# Calculated density, effective electron mass and formation energy for crystals that contain strontium

For 8 crystals that contain strontium, the density, effective electron mass and formation energy were calculated with PBE+D3 using SIESTA. The values are given below. The column with the mean atomic mass is derived from the formula, not from the calculated results.

```
crystal     structure  mean atomic mass (u)  density (g/cm³)  electron mass (mₑ)  formation energy (eV/atom)
Ba4SrCdO6        Pmmm                  70.4              6.1               0.438                       −2.57
Ba3Sr2CdO6       Pmmm                  66.3              5.9               0.414                       −2.56
Ba2Sr3CdO6       Pmm2                  62.2              5.8               0.424                       −2.65
Sr5CdO6          Pmmm                  53.9              5.4               0.411                       −2.77
BaSrO4           Pmmn                  48.2              5.1               0.580                       −2.06
BaSrO4         P4/mmm                  48.2              5.1               0.562                       −2.04
SrO2           I4/mmm                  39.9              4.6               1.054                       −2.07
BaSrH3NO6         P-6                  28.2              3.8               3.112                       −1.70
```

A larger effective electron mass mostly goes together with a higher formation energy in this table. Exceptions exist, such as SrO2 compared with BaSrO4 (P4/mmm). The effective electron mass of SrO2 (1.054 mₑ) is larger than that of BaSrO4 (P4/mmm) (0.562 mₑ), but its formation energy (−2.07 eV/atom) is lower than −2.04 eV/atom. Of all entries, BaSrH3NO6 has the largest effective electron mass, at 3.112 mₑ, while Sr5CdO6 has the smallest effective electron mass, at 0.411 mₑ. When only the 4 crystals that contain cadmium are considered, the mean effective electron mass is 0.422 mₑ. The rest average 1.327 mₑ. Calculations of this kind do not show whether all of these crystals can actually be made, and some of them exist only on paper.